Computed band gaps for crystals that contain oxygen

This report covers 15 crystals that contain oxygen. Their band gaps were obtained from r2SCAN calculations carried out in VASP and are given in the following table. All calculations start from structures that had previously been relaxed with rev-vdW-DF2. It should be stated that the mean atomic mass follows from the formula alone and is not a calculated quantity.

| crystal | structure | band gap (eV) | mean atomic mass (u) |
|---|---|---|---|
| PbO | Cmce | 2.028 | 111.60 |
| SnPb3O4 | Pmm2 | 1.151 | 100.54 |
| RuBiO3 | P4mm | 0.000 | 71.61 |
| CdSnO2 | P2_1/m | 0.740 | 65.78 |
| CdCuSn2O4 | P4mm | 0.000 | 59.67 |
| ZnCd2SnO4 | I4mm | 0.000 | 59.11 |
| SnSO | P3m1 | 0.538 | 55.59 |
| HfZnGe2O5 | P3m1 | 0.273 | 52.12 |
| ZnGe2SnO4 | I4mm | 0.888 | 49.17 |
| WMoO6 | Pm | 1.639 | 46.97 |
| ZnGeO2 | Pmma | 0.223 | 42.50 |
| ZnCuO2 | P4mm | 0.000 | 40.23 |
| Mo3TeO12 | Pm | 0.000 | 37.96 |
| MgGe2O3 | P4mm | 1.303 | 36.26 |
| MgCu2O3 | P4mm | 0.000 | 33.23 |

A comparison of band gap and mean atomic mass across the table reveals no clear trend. The 3 crystals that contain copper have a mean band gap of 0.000 eV, compared with 0.732 eV for the others.